**Calculated density of states near the Fermi level, net spin moment per atom and degree of spin polarisation near the Fermi level for crystals of space group C2/m**

This brief covers 9 crystals of space group C2/m. The density of states near the Fermi level, net spin moment per atom and degree of spin polarisation near the Fermi level in the table come from my r2SCAN calculations in VASP. Structures had been relaxed with PBEsol prior to these runs. Mean atomic masses come from the chemical formulas and are not part of the computed results.

```
crystal,DOS within 0.2 eV of the Fermi level (states/eV per atom),net moment per atom (μB),mean atomic mass (u),degree of spin polarisation (%)
MnCrB8,0.1,0.1,19.34,6.8
V3S4,0.3,0.3,40.15,23.5
V3Se4,0.4,0.3,66.96,39.0
TaFeSi2Pb2,0.5,0.4,117.89,16.3
CoNi4,1.1,0.9,58.74,75.2
FeNi4Pd2,1.0,0.9,71.92,73.7
V3Te4,0.5,1.0,94.75,20.7
Mn3Ga2Fe3,0.5,1.6,58.97,13.4
Fe3Ni2,0.8,1.9,56.98,68.6
```

I find the highest degree of spin polarisation near the Fermi level for CoNi4 (75.2 %) and the lowest for MnCrB8 (6.8 %). The degree of spin polarisation near the Fermi level and the density of states near the Fermi level tend to rise together in this table.

V3S4 and Mn3Ga2Fe3 do not fit the tendency. With 23.5 % against 13.4 %, V3S4 has the higher degree of spin polarisation near the Fermi level, while its density of states near the Fermi level of 0.3 states/eV per atom is lower than the 0.5 states/eV per atom of Mn3Ga2Fe3. V3Se4 compared with TaFeSi2Pb2 is a further case. Its degree of spin polarisation near the Fermi level is higher (39.0 % vs. 16.3 %), and its density of states near the Fermi level is nevertheless lower (0.4 states/eV per atom vs. 0.5 states/eV per atom). The 3 crystals that contain nickel have a mean degree of spin polarisation near the Fermi level of 72.5 %. The others average 19.9 %. I see no consistent direction for the degree of spin polarisation near the Fermi level in the series V3S4 23.5 %, V3Se4 39.0 %, V3Te4 20.7 %, where one element moves down its group.